Here we look at 14 point defects in crystals that contain tellurium. For each one, the gap between filled and empty levels, defect formation energy and maximum shift of a host atom were calculated with PBE, using GPAW 26.7.0.

| crystal | crystal structure | defect | gap between filled and empty levels (eV) | defect formation energy (eV) | max. shift of a host atom (Å) |
|---|---|---|---|---|---|
| Ba4In2Te2S5 | P4/mbm | S-on-Te antisite, cell of 26 atoms | 2.13 | −0.3 | 0.07 |
| Bi3SbTe6 | – | Sb-on-Bi antisite (site 1 of 3), sheet, cell of 20 atoms | 0.75 | 0.3 | 0.08 |
| Cd4TeSe2S | Pm | Te-on-Se antisite (site 1 of 2), cell of 32 atoms | 0.27 | 0.5 | 0.14 |
| MgCu2SnTe4 | I-4 | Cu vacancy (site 1 of 2), cell of 31 atoms | 0.00 | 0.5 | 0.09 |
| WTeSe | – | Te-on-Se antisite, sheet, cell of 36 atoms | 1.36 | 0.6 | 0.08 |
| Ge7Te4SeS2 | Cm | Ge vacancy (site 3 of 7), cell of 41 atoms | 0.00 | 0.7 | 0.35 |
| Rb2TeCl6 | Fm-3m | Cl interstitial, cell of 37 atoms | 0.80 | 1.2 | 2.16 |
| Ge2TeS | Cm | H interstitial, cell of 37 atoms | 0.00 | 1.2 | 0.45 |
| LiInTe2 | I-42d | Te vacancy, cell of 31 atoms | 1.13 | 1.7 | 0.76 |
| GaInTe2 | – | Ga vacancy (site 2 of 2), sheet, cell of 35 atoms | 0.00 | 2.0 | 1.20 |
| Ge5Te4S | Cm | Te vacancy (site 4 of 4), cell of 29 atoms | 0.08 | 2.2 | 0.83 |
| Cd2TeSe | P-4m2 | Cd-on-Te antisite, cell of 32 atoms | 0.52 | 2.3 | 0.74 |
| Cd4Te2SeS | R3m | Se vacancy, cell of 31 atoms | 0.39 | 2.7 | 0.92 |
| Zn2TeSe | P3m1 | Se vacancy (site 1 of 3), cell of 35 atoms | 0.91 | 3.2 | 1.02 |

Broadly speaking, where the defect formation energy is higher, the maximum shift of a host atom is larger as well. Not every pair follows this. The maximum shift of a host atom of the Cd-on-Te antisite in Cd2TeSe (0.74 Å) is smaller than that of the Cl interstitial in Rb2TeCl6 (2.16 Å), even though the Cd-on-Te antisite in Cd2TeSe has a higher defect formation energy, 2.3 eV against 1.2 eV.

Each defect is neutral, and its energy is given for atoms exchanged with the pure elements.